The table below gives the change in volume per atom and distance to the site's neighbours of 18 point defects in crystals that contain carbon, all calculated with PBEsol in VASP.

\begin{tabular}{lrrrr}
\hline
crystal & crystal structure & defect & change in volume (\%) & mean distance to neighbours (Å) \\
\hline
Hf2MoSiC4 & P3m1 & Ti-doped, cell of 32 atoms & -2.3 & 2.003 \\
HfTaC2 & P4/mmm & 25\% N & -1.3 & 2.254 \\
Zr2HfAlC4 & Pmmm & 12.5\% Nb & -1.2 & 2.234 \\
Hf2SnC & P6\_3/mmc & 25\% N & -1.0 & 2.251 \\
TiTaC & Imma & Nb-doped, cell of 24 atoms & 0.3 & 2.175 \\
Zr4TiCN4 & Immm & 12.5\% O & 0.3 & 2.338 \\
Ti4CN3 & R-3m & 16.7\% O & 0.4 & 2.168 \\
Si6SnC7 & R3m & 4.76\% B & 0.5 & 2.046 \\
Hf2TaNbC4 & P2/m & 6.25\% B & 0.6 & 2.286 \\
Ta2W3CN4 & P-6m2 & 8.33\% O & 1.1 & 2.323 \\
Hf4CN3 & R-3m & 8.33\% B & 1.2 & 2.285 \\
Nb3CN2 & P-6m2 & Sb-doped, cell of 24 atoms & 2.2 & 2.379 \\
Ti2Nb2CN3 & Pmmm & Sn-doped, cell of 32 atoms & 2.4 & 2.194 \\
Hf2Ti2CN3 & P4/mmm & S-doped, cell of 32 atoms & 2.9 & 2.395 \\
SiSn3C4 & P-43m & P-doped, cell of 32 atoms & 3.4 & 2.413 \\
Hf2Si3C5 & P3m1 & P-doped, cell of 30 atoms & 3.4 & 2.265 \\
HfTa2C3 & P2/m & 8.33\% Si & 4.1 & 2.426 \\
HfTi2CN2 & Immm & 25\% Bi & 11.5 & 2.391 \\
\hline
\end{tabular}

Broadly, the larger the distance to the site's neighbours, the larger the change in volume per atom, though the rule is not strict. There are exceptions, such as Zr4TiCN4 with 12.5% O compared with Sn-doped Ti2Nb2CN3. The distance to the site's neighbours is larger for Zr4TiCN4 with 12.5% O, at 2.338 Å rather than 2.194 Å, and yet the change in volume per atom is smaller, at 0.3 % rather than 2.4 %. HfTi2CN2 with 25% Bi has the largest change in volume per atom in the table, at 11.5 %, and Ti-doped Hf2MoSiC4 the smallest, at −2.3 %. Although Sb-doped Nb3CN2 and HfTi2CN2 with 25% Bi share nearly the same distance to the site's neighbours, 2.379 Å against 2.391 Å, the change in volume per atom of Sb-doped Nb3CN2 is 2.2 % and that of HfTi2CN2 with 25% Bi is 11.5 %, a clear difference.